**Surface energy and band gap across films with (11-20) faces**

Below are the surface energy and band gap of 11 films with (11-20) faces, each calculated with PBEsol using Quantum ESPRESSO.

| crystal | crystal structure | film | surface energy (J/m²) | band gap (eV) |
|---|---|---|---|---|
| TaNbC2(11-20) | P-6m2 | 9.1 Å | 2.79 | 0.000 |
| NbSi3C4(11-20) | P3m1 | 7.8 Å | 2.32 | 0.000 |
| ZrSiC2(11-20) | R3m | 4.9 Å | 1.76 | 0.000 |
| Al2Ni(11-20) | CdI2 type | 4.2 Å | 1.64 | 0.000 |
| CoNiO2(11-20) | R-3m | 5.6 Å | 1.54 | 0.000 |
| ZnAl4Pd(11-20) | R-3m | 4.2 Å | 1.25 | 0.000 |
| Si2GeC(11-20) | R3m | 8.8 Å | 1.18 | 0.000 |
| MgZn2P2(11-20) | P-3m1 | 7.8 Å | 0.87 | 0.902 |
| NiTe(11-20) | NiAs type | 7.9 Å | 0.68 | 0.000 |
| Zn5TeSe2S2(11-20) | R3m | 4.0 Å | 0.29 | 2.648 |
| CsBrF6(11-20) | R-3 | 4.0 Å | 0.07 | 3.702 |

I see a tendency for a larger band gap to go with a lower surface energy. It is not without exceptions. MgZn2P2(11-20) and NiTe(11-20) do not fit the tendency. With 0.902 eV against 0.000 eV, MgZn2P2(11-20) has the larger band gap, while its surface energy of 0.87 J/m² is higher than the 0.68 J/m² of NiTe(11-20). The surface energy is highest for TaNbC2(11-20) and lowest for CsBrF6(11-20), at 2.79 J/m² and 0.07 J/m² respectively. The 4 crystals that contain carbon have a mean surface energy of 2.01 J/m². The others average 0.91 J/m².